## Table of Fermi velocity and density of states near the Fermi level: crystals of space group P4mm

Calculations with r2SCAN+rVV10 in VASP give the Fermi velocity and density of states near the Fermi level of the 9 crystals of space group P4mm collected in the table. The crystal structures had been relaxed beforehand with another method, PBEsol. Unlike the other columns, the mean atomic mass was not calculated but taken from the formula.

```json
[
  {"crystal": "CoPtRhRu", "mean Fermi velocity (×10⁵ m/s)": 3.958, "DOS within 0.2 eV of the Fermi level (states/eV per atom)": 0.967, "mean atomic mass (u)": 114.50},
  {"crystal": "AlCoNiCu", "mean Fermi velocity (×10⁵ m/s)": 3.196, "DOS within 0.2 eV of the Fermi level (states/eV per atom)": 0.655, "mean atomic mass (u)": 52.04},
  {"crystal": "TiAlCoCu", "mean Fermi velocity (×10⁵ m/s)": 3.086, "DOS within 0.2 eV of the Fermi level (states/eV per atom)": 0.642, "mean atomic mass (u)": 49.33},
  {"crystal": "AlNiCuIr", "mean Fermi velocity (×10⁵ m/s)": 3.321, "DOS within 0.2 eV of the Fermi level (states/eV per atom)": 0.636, "mean atomic mass (u)": 85.36},
  {"crystal": "MnFePdPt", "mean Fermi velocity (×10⁵ m/s)": 5.283, "DOS within 0.2 eV of the Fermi level (states/eV per atom)": 0.551, "mean atomic mass (u)": 103.07},
  {"crystal": "AlNiCuMo", "mean Fermi velocity (×10⁵ m/s)": 4.764, "DOS within 0.2 eV of the Fermi level (states/eV per atom)": 0.489, "mean atomic mass (u)": 61.29},
  {"crystal": "AlCoCuW", "mean Fermi velocity (×10⁵ m/s)": 4.095, "DOS within 0.2 eV of the Fermi level (states/eV per atom)": 0.487, "mean atomic mass (u)": 83.33},
  {"crystal": "MnCdCoSi", "mean Fermi velocity (×10⁵ m/s)": 4.557, "DOS within 0.2 eV of the Fermi level (states/eV per atom)": 0.361, "mean atomic mass (u)": 63.59},
  {"crystal": "InCuO2", "mean Fermi velocity (×10⁵ m/s)": 5.897, "DOS within 0.2 eV of the Fermi level (states/eV per atom)": 0.275, "mean atomic mass (u)": 52.59}
]
```

No crystal in the table exceeds CoPtRhRu in density of states near the Fermi level, which reaches 0.967 states/eV per atom there, and none falls below InCuO2, at 0.275 states/eV per atom. Crystals with a higher density of states near the Fermi level mostly have a lower Fermi velocity. Not every pair fits, however. For CoPtRhRu and TiAlCoCu the density of states near the Fermi level is 0.967 states/eV per atom and 0.642 states/eV per atom, and the Fermi velocity is 3.958 ×10⁵ m/s and 3.086 ×10⁵ m/s, so the higher density of states near the Fermi level here goes with the higher Fermi velocity.